**Computed effective electron mass, density and volume per atom for a set of crystals that contain tin**

Using Quantum ESPRESSO at the rev-vdW-DF2 level, we calculated the effective electron mass, density and volume per atom of 9 crystals that contain tin. The results are tabulated below. The mean atomic mass is derived from the formula alone and is included for reference.

\begin{tabular}{lrrrrr}
\hline
crystal & structure & electron mass (mₑ) & density (g/cm³) & mean atomic mass (u) & volume per atom (Å³) \\
\hline
SnPb2I6 & P3m1 & 0.34 & 5.7 & 143.83 & 42.0 \\
Ge3SnSe4 & Pm & 0.23 & 5.5 & 81.56 & 24.6 \\
ZrSn2S6 & C2/m & 0.73 & 4.2 & 57.89 & 23.1 \\
Sn4Te2SeS & Pm & 0.21 & 5.9 & 105.13 & 29.4 \\
GeSnS2 & Pmc2\_1 & 0.32 & 4.7 & 63.86 & 22.7 \\
MgSnO2 & P4mm & 0.61 & 4.0 & 43.75 & 18.0 \\
SnSe & Pnma & 0.15 & 6.0 & 98.84 & 27.4 \\
SnS2 & CdI2 type & 0.39 & 4.4 & 60.94 & 23.1 \\
Sn3Se5S & P3m1 & 0.29 & 5.6 & 87.01 & 25.8 \\
\hline
\end{tabular}

Sorting the table by density shows the effective electron mass generally decreasing, with some exceptions. Compare SnPb2I6 with Ge3SnSe4: the former has the higher density, at 5.7 g/cm³ against 5.5 g/cm³, but its effective electron mass of 0.34 mₑ is larger than the 0.23 mₑ of Ge3SnSe4.